For 10 crystals of three elements, we calculated the Poisson's ratio, bulk modulus and mean nearest-neighbour distance with PET-MAD-S 1.6 as implemented in UPET 0.3.1.

\begin{tabular}{lrrr}
\hline
crystal & Poisson's ratio & bulk modulus (GPa) & mean nearest-neighbour distance (Å) \\
\hline
LiPbBr3 (cubic perovskite) & 0.3851 & 20.06 & 3.19 \\
LiIn2Rh (Heusler) & 0.3196 & 95.50 & 2.80 \\
TiAl2Pt (P3m1) & 0.3097 & 126.32 & 2.68 \\
TiRu2W (P4/mmm) & 0.3135 & 213.92 & 2.65 \\
Al3GaP4 (P-43m) & 0.2495 & 79.59 & 2.37 \\
GaAlP2 (Pmn2\_1) & 0.2487 & 80.71 & 2.36 \\
TiNbC2 (P4/mmm) & 0.2064 & 246.36 & 2.21 \\
Al5P4N (Imm2) & 0.2434 & 94.54 & 2.19 \\
InAlN2 (R-3m) & 0.2525 & 224.88 & 2.14 \\
ZrHf2N4 (spinel) & 0.3059 & 224.40 & 2.11 \\
\hline
\end{tabular}

There is a tendency for the mean nearest-neighbour distance to be larger where the Poisson's ratio is higher. The tendency does not hold for ZrHf2N4 and GaAlP2. Although ZrHf2N4 has a higher Poisson's ratio, 0.3059 compared with 0.2487, its mean nearest-neighbour distance of 2.11 Å is smaller than the 2.36 Å of GaAlP2.